Gathered in the table are 16 films that contain aluminium, together with their density of states near the Fermi level and work function as calculated with Quantum ESPRESSO using LDA. The structures had been optimised beforehand with PBE, a different method from that of the present calculations.

```json
[
  {"crystal": "Sc4Zr2Al3(11-20)", "crystal structure": "–", "film": "7 Å, Zr at the surface", "DOS within 0.2 eV of the Fermi level (states/eV per atom)": 1.506, "work function (eV)": 4.2},
  {"crystal": "Sc2Al(11-20)", "crystal structure": "–", "film": "7 Å, Sc at the surface", "DOS within 0.2 eV of the Fermi level (states/eV per atom)": 1.384, "work function (eV)": 4.0},
  {"crystal": "Zr2Al(101)", "crystal structure": "I4/mcm", "film": "16.9 Å", "DOS within 0.2 eV of the Fermi level (states/eV per atom)": 1.147, "work function (eV)": 3.9},
  {"crystal": "AlFe(110)", "crystal structure": "CsCl type", "film": "10.2 Å", "DOS within 0.2 eV of the Fermi level (states/eV per atom)": 1.054, "work function (eV)": 4.8},
  {"crystal": "TaAlRu2(110)", "crystal structure": "P4/mmm", "film": "4.4 Å", "DOS within 0.2 eV of the Fermi level (states/eV per atom)": 0.938, "work function (eV)": 4.9},
  {"crystal": "Al2Mo(010)", "crystal structure": "Cmmm", "film": "18.2 Å", "DOS within 0.2 eV of the Fermi level (states/eV per atom)": 0.841, "work function (eV)": 4.6},
  {"crystal": "ZrAl3(100)", "crystal structure": "–", "film": "8 Å, Al at the surface", "DOS within 0.2 eV of the Fermi level (states/eV per atom)": 0.697, "work function (eV)": 4.4},
  {"crystal": "Ta2Al3In3(100)", "crystal structure": "–", "film": "8 Å, In at the surface", "DOS within 0.2 eV of the Fermi level (states/eV per atom)": 0.649, "work function (eV)": 4.5},
  {"crystal": "TaAl3(100)", "crystal structure": "–", "film": "8 Å, Al at the surface", "DOS within 0.2 eV of the Fermi level (states/eV per atom)": 0.535, "work function (eV)": 4.6},
  {"crystal": "Al3NiPt(11-20)", "crystal structure": "P3m1", "film": "4.1 Å", "DOS within 0.2 eV of the Fermi level (states/eV per atom)": 0.518, "work function (eV)": 4.9},
  {"crystal": "Y2AlGe2Sn(100)", "crystal structure": "–", "film": "10 Å, Y at the surface", "DOS within 0.2 eV of the Fermi level (states/eV per atom)": 0.516, "work function (eV)": 3.4},
  {"crystal": "AlNiCu(110)", "crystal structure": "Imm2", "film": "10.5 Å", "DOS within 0.2 eV of the Fermi level (states/eV per atom)": 0.486, "work function (eV)": 5.0},
  {"crystal": "Al3PtIr(11-20)", "crystal structure": "P3m1", "film": "8.4 Å", "DOS within 0.2 eV of the Fermi level (states/eV per atom)": 0.476, "work function (eV)": 5.0},
  {"crystal": "AlIn(101)", "crystal structure": "P4/mmm", "film": "12.9 Å", "DOS within 0.2 eV of the Fermi level (states/eV per atom)": 0.472, "work function (eV)": 4.2},
  {"crystal": "LaAl2Ge2(11-20)", "crystal structure": "P-3m1", "film": "6.5 Å", "DOS within 0.2 eV of the Fermi level (states/eV per atom)": 0.331, "work function (eV)": 3.9},
  {"crystal": "Al2AgPd(110)", "crystal structure": "Heusler", "film": "11.1 Å", "DOS within 0.2 eV of the Fermi level (states/eV per atom)": 0.282, "work function (eV)": 4.8}
]
```

Al2AgPd(110) has the lowest density of states near the Fermi level in the table, 0.282 states/eV per atom, whereas that of Sc4Zr2Al3(11-20), 1.506 states/eV per atom, is the highest. No consistent connection between the density of states near the Fermi level and the work function emerges from these data. The 3 crystals that contain zirconium have a mean density of states near the Fermi level of 1.117 states/eV per atom, compared with 0.652 states/eV per atom for the remainder.